**Crystals of space group Pmmm that contain lead: formation energy, density and mean nearest-neighbour distance**

In VASP, with PBEsol, the formation energy, density and mean nearest-neighbour distance were calculated for 7 crystals of space group Pmmm that contain lead, and the table reports the results.

| crystal | formation energy (eV/atom) | density (g/cm³) | mean nearest-neighbour distance (Å) |
|---|---|---|---|
| SrZrRuPbO6 | −2.209 | 7.5 | 2.146 |
| Cs2CdPbBr3Cl3 | −1.457 | 4.5 | 2.926 |
| Ti2CdPb | −0.002 | 9.1 | 2.933 |
| Cd2Pb2Te3Se | −0.325 | 7.9 | 3.024 |
| CdPb3Te3Se | −0.367 | 8.1 | 3.059 |
| Cs2Pb2I3Cl3 | −1.341 | 4.6 | 3.162 |
| Cs2SnPbI4Br2 | −1.209 | 4.7 | 3.266 |

Where the formation energy is higher, the density is usually higher too. An exception is Cs2Pb2I3Cl3 against SrZrRuPbO6: Cs2Pb2I3Cl3 has the higher formation energy of the two (−1.341 eV/atom against −2.209 eV/atom), yet its density of 4.6 g/cm³ is lower than that of SrZrRuPbO6 (7.5 g/cm³). Of all entries, Ti2CdPb shows the highest density and Cs2CdPbBr3Cl3 the lowest, with 9.1 g/cm³ and 4.5 g/cm³ respectively. Averaged over the 3 crystals that contain caesium, the density comes to 4.6 g/cm³. For the others the mean is 8.2 g/cm³.